The table lists the longitudinal speed of sound, Poisson's ratio, elastic constant C11 and Young's modulus of 7 crystals that contain nickel, calculated with MACE-MPA-0 in MACE.

| crystal | structure | longitudinal speed of sound (km/s) | Poisson's ratio | C11 (GPa) | Young's modulus (GPa) |
|---|---|---|---|---|---|
| NiPtSi | P-62m | 4.6 | 0.403 | 267 | 116 |
| MnZn2Al2Ni3 | P4/mmm | 5.2 | 0.346 | 177 | 118 |
| MnCo5Ni2 | I4/mmm | 6.1 | 0.270 | 356 | 258 |
| Fe3NiN | Pm-3m | 6.6 | 0.305 | 330 | 243 |
| Fe2Co3Ni3 | P-4m2 | 5.9 | 0.292 | 242 | 225 |
| Ti3NiPt2Ge3 | I-4m2 | 5.1 | 0.341 | 224 | 144 |
| Al4Co3Ni4 | P3m1 | 6.0 | 0.347 | 262 | 146 |

Of the crystals in the table, NiPtSi has the highest Poisson's ratio (0.403) and MnCo5Ni2 has the lowest Poisson's ratio (0.270). On the whole, the Young's modulus and the Poisson's ratio move in opposite directions: where the Young's modulus is higher, the Poisson's ratio is mostly lower. Not every pair follows the tendency. Fe3NiN has the higher Young's modulus (243 GPa, compared with 225 GPa for Fe2Co3Ni3), yet its Poisson's ratio is higher (0.305, compared with 0.292).